**Point defects in crystals that contain nitrogen: outward shift of the neighbours, maximum shift of a host atom and defect formation energy**

The table below lists the outward shift of the neighbours, maximum shift of a host atom and defect formation energy of 17 point defects in crystals that contain nitrogen, all calculated with SevenNet-0 in SevenNet.

\begin{tabular}{lrrrrr}
\hline
crystal & crystal structure & defect & mean outward shift of neighbours (Å) & max. shift of a host atom (Å) & defect formation energy (eV) \\
\hline
YSc3InN5 & Cm & Sc vacancy (site 3 of 3), cell of 29 atoms & 0.2 & 0.23 & 6.9 \\
Al5GaN6 & Cm & N vacancy (site 3 of 6), cell of 35 atoms & 0.0 & 0.02 & 6.1 \\
AlInB4N6 & Cm & B vacancy (site 4 of 4), cell of 35 atoms & 0.4 & 0.44 & 5.9 \\
Al2Ga3InN6 & P3m1 & In-on-N antisite (site 1 of 6), cell of 36 atoms & 0.4 & 0.97 & 5.6 \\
Si2N2O & Cmc2\_1 & N vacancy, cell of 29 atoms & -0.2 & 0.17 & 5.2 \\
GaB5PN5 & P3m1 & B vacancy (site 2 of 5), cell of 47 atoms & 0.2 & 0.18 & 4.1 \\
Ga3InN4 & P3m1 & N vacancy (site 1 of 4), cell of 31 atoms & -0.1 & 0.15 & 3.6 \\
Zr5CN4 & R-3m & Zr vacancy (site 1 of 3), cell of 29 atoms & 0.1 & 0.14 & 3.3 \\
HfTiN2 & Cm & Ti vacancy (site 1 of 3), cell of 23 atoms & 0.1 & 0.10 & 3.1 \\
Zr3HfNbN5 & Cm & N vacancy (next to 1 Hf and 5 Zr), cell of 29 atoms & 0.0 & 0.09 & 3.1 \\
Zr2N & P4\_2/mnm & Zr vacancy, cell of 23 atoms & 0.2 & 0.19 & 2.9 \\
In4AsP2N & R3m & In vacancy (next to 1 N), cell of 31 atoms & 0.2 & 0.36 & 2.3 \\
TiNb2MoN4 & P-6m2 & N vacancy (next to 3 Mo and 3 Nb), cell of 31 atoms & 0.0 & 0.04 & 2.2 \\
W2MoN3 & P-6m2 & N vacancy (next to 3 Mo and 3 W), cell of 23 atoms & 0.0 & 0.13 & 1.2 \\
ScInCo6N2 & P4/mmm & Co vacancy (site 2 of 3), cell of 39 atoms & 0.2 & 0.21 & 0.2 \\
Hf3Ti3N4O6 & Amm2 & Hf-on-Ti antisite (next to 3 N and 3 O), cell of 48 atoms & 0.1 & 0.11 & -1.1 \\
Sc4In3N7 & R3m & Sc-on-In antisite (site 3 of 3), cell of 42 atoms & 0.0 & 0.05 & -4.4 \\
\hline
\end{tabular}

On the whole, maximum shift of a host atom and outward shift of the neighbours go together here: where the maximum shift of a host atom is larger, the outward shift of the neighbours is usually larger too. Exceptions exist. Take the N vacancy in Si2N2O: its maximum shift of a host atom, 0.17 Å, is larger than that of the Ti vacancy in HfTiN2, 0.10 Å. Yet its outward shift of the neighbours, −0.2 Å, is smaller than that of the Ti vacancy in HfTiN2, 0.1 Å.

Of the crystals listed, 3 contain aluminium. Their mean maximum shift of a host atom is 0.48 Å, while the others have a mean of 0.15 Å. Of all entries, the In-on-N antisite in Al2Ga3InN6 has the largest maximum shift of a host atom at 0.97 Å, and the N vacancy in Al5GaN6 has the smallest maximum shift of a host atom at 0.02 Å.